**Films with (10-11) faces: work function, mean nearest-neighbour distance and density of states near the Fermi level**

This table holds calculated work function, mean nearest-neighbour distance and density of states near the Fermi level for 7 films with (10-11) faces. The method is PBEsol, and the program is the unnamed code.

| crystal | crystal structure | film | work function (eV) | mean nearest-neighbour distance (Å) | DOS within 0.2 eV of the Fermi level (states/eV per atom) |
|---|---|---|---|---|---|
| AlGa8Ni6(10-11) | R-3 | 11.1 Å | 4.618 | 2.3726 | 0.4 |
| Ti(10-11) | P6/mmm | 20.5 Å | 4.050 | 2.6483 | 1.2 |
| Ta2N(10-11) | P-31m | 10.0 Å | 3.709 | 2.0862 | 0.6 |
| VB2(10-11) | P6/mmm | 11.7 Å | 4.784 | 1.8792 | 0.4 |
| Ni2Cu3(10-11) | R-3m | 6.4 Å | 4.808 | 2.4090 | 1.0 |
| Ta6Al7(10-11) | R-3m | 13.1 Å | 4.053 | 2.6292 | 0.6 |
| Pt4Os(10-11) | R-3m | 4.8 Å | 5.652 | 2.5511 | 1.3 |

The mean nearest-neighbour distance ranges from 1.8792 Å for VB2(10-11) up to 2.6483 Å for Ti(10-11). Crystals with a higher density of states near the Fermi level mostly have a larger mean nearest-neighbour distance too. Ta6Al7(10-11) and Ni2Cu3(10-11) are one counterexample. The density of states near the Fermi level of Ni2Cu3(10-11) (1.0 states/eV per atom) is higher than that of Ta6Al7(10-11) (0.6 states/eV per atom), but the mean nearest-neighbour distance of Ni2Cu3(10-11) (2.4090 Å) is smaller than that of Ta6Al7(10-11) (2.6292 Å).